Crystals of space group Fmm2: Debye temperature, lattice parameter b and longitudinal speed of sound

In the table, 8 crystals of space group Fmm2 are given with their Debye temperature, lattice parameter b and longitudinal speed of sound, which were obtained from PBE calculations in the unnamed plane-wave code.

| crystal | elastic Debye temperature (K) | b (Å) | longitudinal speed of sound (km/s) |
|---|---|---|---|
| Al2Ga2AsP3 | 434 | 7.8712 | 6.29 |
| ZnCd3Te2Se2 | 182 | 8.9442 | 3.40 |
| GaIn3Sb2As2 | 221 | 8.9386 | 3.76 |
| Ga3InSb2As2 | 257 | 8.6306 | 4.08 |
| GaIn3As2P2 | 279 | 8.4398 | 4.45 |
| Ga3InAs2P2 | 335 | 8.1220 | 4.99 |
| Na3SbSe2S2 | 175 | 10.8866 | 2.90 |
| Al2Ga2As3P | 375 | 8.0342 | 5.52 |

The highest longitudinal speed of sound in the table is found for Al2Ga2AsP3 (6.29 km/s), the lowest for Na3SbSe2S2 (2.90 km/s). For every crystal, the position in the ranking by Debye temperature is the same as in the ranking by longitudinal speed of sound. Among the listed crystals, 4 contain phosphorus. Their mean longitudinal speed of sound is 5.31 km/s, against 3.54 km/s for the others.